Calculations with PBEsol in the unnamed code were carried out for 15 crystals of space group C2 that contain phosphorus, and the resulting density, volume per atom and formation energy are collected in the table. It cannot be concluded from such calculations that every one of these crystals can be synthesised. Some are known only as hypothetical structures.

```
crystal        density (g/cm³)  volume per atom (Å³)  formation energy (eV/atom)
Cd2Ge2Sb3P               5.584                28.485                      0.0378
Cd2Ge2AsP3               4.901                22.785                     -0.0863
Cd2Sn2AsP3               5.083                25.728                     -0.0916
Cu3Si2GeP6               3.963                17.645                     -0.1423
Zn2Sn2As3P               5.333                24.285                     -0.1580
Cd2Si2AsP3               4.323                21.549                     -0.1813
Al3Ga2InSb4P2            4.604                26.572                     -0.1872
Co6AsP                   8.777                10.866                     -0.2335
Zn3Si2GeP6               3.721                18.995                     -0.2471
Mg3Si2GeP6               2.550                21.027                     -0.2960
InPSe2S2                 3.976                25.603                     -0.3144
Mg2Si2AsP3               2.655                21.313                     -0.3842
Al2Ga4As3P3              4.201                21.427                     -0.4052
LiTaP3HO10               3.287                13.950                     -2.0120
LiNbP3HO10               2.251                16.308                     -2.0318
```

A higher formation energy mostly goes together with a higher density in this table. An exception is found for Cd2Ge2AsP3 and Co6AsP: Cd2Ge2AsP3 has the higher formation energy of the two (-0.0863 eV/atom against -0.2335 eV/atom), yet its density is lower (4.901 g/cm³ against 8.777 g/cm³). No monotonic change in formation energy is seen when one element is replaced by the next one down its group: Cd2Si2AsP3 -0.1813 eV/atom, Cd2Ge2AsP3 -0.0863 eV/atom, Cd2Sn2AsP3 -0.0916 eV/atom. In terms of formation energy, Cd2Ge2Sb3P comes out on top with 0.0378 eV/atom, and LiNbP3HO10 at the bottom with -2.0318 eV/atom.